Formation energy, band gap and lattice parameter a for a set of crystals of space group P-43m that contain antimony

For 11 crystals of space group P-43m that contain antimony, formation energy, band gap and lattice parameter a were computed at the LDA level using GPAW 26.7.0 and are summarized in the table.

```json
[
  {"crystal": "In4SbN3", "formation energy (eV/atom)": 0.17, "band gap (eV)": 0.000, "a (Å)": 5.306},
  {"crystal": "Cu3SbTe4", "formation energy (eV/atom)": 0.05, "band gap (eV)": 0.000, "a (Å)": 5.689},
  {"crystal": "Ga3InSb4", "formation energy (eV/atom)": -0.12, "band gap (eV)": 0.000, "a (Å)": 6.143},
  {"crystal": "Al3InSb4", "formation energy (eV/atom)": -0.14, "band gap (eV)": 0.887, "a (Å)": 6.176},
  {"crystal": "Mg4NiAg3Sb4", "formation energy (eV/atom)": -0.33, "band gap (eV)": 0.000, "a (Å)": 6.274},
  {"crystal": "Mg4Ni3AgSb4", "formation energy (eV/atom)": -0.42, "band gap (eV)": 0.000, "a (Å)": 6.046},
  {"crystal": "Hf4CoIr3Sb4", "formation energy (eV/atom)": -0.89, "band gap (eV)": 1.226, "a (Å)": 6.153},
  {"crystal": "LuY3Ni4Sb4", "formation energy (eV/atom)": -0.98, "band gap (eV)": 0.288, "a (Å)": 6.177},
  {"crystal": "Sc4NiPd3Sb4", "formation energy (eV/atom)": -1.08, "band gap (eV)": 0.175, "a (Å)": 6.166},
  {"crystal": "YSc3Pt4Sb4", "formation energy (eV/atom)": -1.22, "band gap (eV)": 0.663, "a (Å)": 6.309},
  {"crystal": "Y3ScPt4Sb4", "formation energy (eV/atom)": -1.24, "band gap (eV)": 0.617, "a (Å)": 6.417}
]
```

Crystals with a higher formation energy tend to have a smaller lattice parameter a. For Mg4NiAg3Sb4 and Sc4NiPd3Sb4 the trend does not hold: Mg4NiAg3Sb4 has the higher formation energy (-0.33 eV/atom, -1.08 eV/atom for Sc4NiPd3Sb4), and its lattice parameter a of 6.274 Å is larger than the 6.166 Å of Sc4NiPd3Sb4.